We report the outward shift of the neighbours, defect formation energy and maximum shift of a host atom of 12 point defects in crystals that contain germanium, calculated at the MACE-MPA-0 level with MACE.

```
crystal   crystal structure                                                                 defect  mean outward shift of neighbours (Å)  defect formation energy (eV)  max. shift of a host atom (Å)
Si5GeN8                 I-4                      Ge-on-Si antisite (site 2 of 2), cell of 28 atoms                                   0.1                          2.52                          0.094
Pt2SiGe              P2_1/m                                           Si vacancy, cell of 31 atoms                                   0.0                          1.38                          0.126
Co4SiGe              Pmc2_1                                    Co-on-Si antisite, cell of 24 atoms                                   0.0                          2.04                          0.086
Ge2SnN4                Imma                    N vacancy (next to 3 Ge and 1 Sn), cell of 27 atoms                                   0.0                          1.32                          0.231
Ge3C                 P6_3mc                             Ge vacancy (next to 3 C), cell of 31 atoms                                   0.0                          0.17                          2.162
SrNi2Ge            P6_3/mmc                                           Ni vacancy, cell of 31 atoms                                   0.0                          0.55                          0.153
TiNiGe                 Pnma                                           Ni vacancy, cell of 23 atoms                                   0.0                          1.47                          0.160
MgGeN2                  R3m                    N vacancy (next to 3 Ge and 1 Mg), cell of 27 atoms                                  -0.1                          1.94                          0.165
Si3Ge3N8                P-6                    N vacancy (next to 1 Ge and 2 Si), cell of 27 atoms                                  -0.1                          3.66                          0.308
SiGe                   Imm2  Ge vacancy, −1.2% biaxial strain in the (110) plane, cell of 31 atoms                                  -0.3                          2.55                          0.317
SiGe2Sn                  Pm                             Sn vacancy (site 1 of 3), cell of 23 atoms                                  -0.4                          1.36                          0.564
Si3Ge                   R3m                            Si vacancy (next to 4 Si), cell of 27 atoms                                  -0.6                          2.16                          2.053
```

The maximum shift of a host atom ranges from 0.086 Å for the Co-on-Si antisite in Co4SiGe to 2.162 Å for the Ge vacancy in Ge3C. As a general tendency, the maximum shift of a host atom is smaller in crystals whose outward shift of the neighbours is larger. Compare the Ge vacancy in Ge3C and the N vacancy in MgGeN2: the outward shift of the neighbours is larger for the Ge vacancy in Ge3C (0.0 Å against -0.1 Å), while the maximum shift of a host atom of the Ge vacancy in Ge3C is larger (2.162 Å against 0.165 Å).